### Crystals of four elements: effective hole mass, mean nearest-neighbour distance and effective electron mass

The table lists effective hole mass, mean nearest-neighbour distance and effective electron mass for 13 crystals of four elements, calculated with vdW-DF3-opt2 in Quantum ESPRESSO. Mean atomic mass is fixed by the formula and is not a calculated quantity.

| crystal | structure | hole mass (mₑ) | mean nearest-neighbour distance (Å) | mean atomic mass (u) | electron mass (mₑ) |
|---|---|---|---|---|---|
| H4CN2O | P2_12_12 | 2.871 | 1.091 | 8 | 0.924 |
| Sc2AlB3N6 | P31m | 1.364 | 1.676 | 19 | 1.225 |
| Mg4ZnCdO6 | P-3m1 | 1.222 | 2.140 | 31 | 0.369 |
| Mg4ZnHgO6 | P-3m1 | 1.192 | 2.145 | 38 | 0.400 |
| Mg4ZnSnO6 | P-3m1 | 1.752 | 2.158 | 31 | 0.793 |
| Zn2GaAgS4 | I-42m | 0.426 | 2.334 | 55 | 0.145 |
| GaCd2AgS4 | I-42m | 0.354 | 2.390 | 66 | 0.114 |
| ZnSiSbP | I2_12_12_1 | 0.151 | 2.402 | 62 | 0.111 |
| Li2CdSnS4 | I-42m | 0.556 | 2.420 | 47 | 0.234 |
| Zn2AlAgSe4 | I-42m | 0.287 | 2.444 | 73 | 0.106 |
| Mg2SiGeAs4 | I-4 | 0.181 | 2.451 | 56 | 0.089 |
| GaCd2AgSe4 | I-42m | 0.119 | 2.509 | 90 | 0.045 |
| Cd4TeSeS2 | I-4 | 0.177 | 2.604 | 90 | 0.062 |

Of the crystals listed, Sc2AlB3N6 has the largest effective electron mass and GaCd2AgSe4 the smallest. Effective hole mass and effective electron mass tend to rise together: where effective hole mass is larger, effective electron mass is mostly larger. Compare Mg2SiGeAs4 and ZnSiSbP: effective hole mass 0.181 mₑ against 0.151 mₑ, effective electron mass 0.089 mₑ against 0.111 mₑ. Here the larger effective hole mass comes with an effective electron mass that is smaller. Crystals that contain oxygen (4 of them) average 0.622 mₑ in effective electron mass. The remaining crystals average 0.237 mₑ.